## Results for crystals that contain zirconium: formation energy and effective electron mass

For 19 crystals that contain zirconium, the formation energy and effective electron mass were calculated with r2SCAN+rVV10, using the unnamed code. The values are collected below.

```
crystal                    formation energy (eV/atom)  electron mass (mₑ)
ZrZnO3 (R-3)                                    -2.83               2.030
Li4ZrCO6 (C2)                                   -2.37               1.467
ZrHf3O8 (P-1)                                   -3.81               1.076
BaZr2PbO6 (P4/mmm)                              -3.19               0.872
ZrTi3Ni4Ge4 (P-43m)                             -0.77               0.867
ZrSi3O8 (P3m1)                                  -3.03               0.733
ZrTi2Pb3O9 (P-3m1)                              -2.64               0.692
LaLuZr2O7 (Imma)                                -3.81               0.672
SrZrAl2O6 (P4/mmm)                              -3.30               0.639
Zr2Hf3Se10 (P-3m1)                              -1.56               0.525
Ba4SrZr5O15 (Cmmm)                              -3.66               0.512
Sr2ZrHfO6 (Fm-3m)                               -3.64               0.500
Zr2Pb3O7 (I4/mmm)                               -2.43               0.423
ZrPdS4 (P2/m)                                   -1.01               0.384
Ba2ZrPbO6 (Fm-3m)                               -2.84               0.377
Mg2ZrTiO6 (P4/mmm)                              -2.75               0.319
ZrSn2Pb3O9 (P-3m1)                              -2.02               0.312
Zr3SnPb2O9 (P-3m1)                              -2.65               0.307
PbZrO3 (cubic perovskite)                       -2.71               0.284
```

- The largest effective electron mass in the set belongs to ZrZnO3 at 2.030 mₑ, the smallest to PbZrO3 at 0.284 mₑ.
- The effective electron masses do not follow the formation energies in any clear way in these data.
- For ZrZnO3 the formation energy is -2.83 eV/atom and the effective electron mass 2.030 mₑ. For Ba2ZrPbO6 the formation energy is about the same, -2.84 eV/atom, but the effective electron mass is 0.377 mₑ.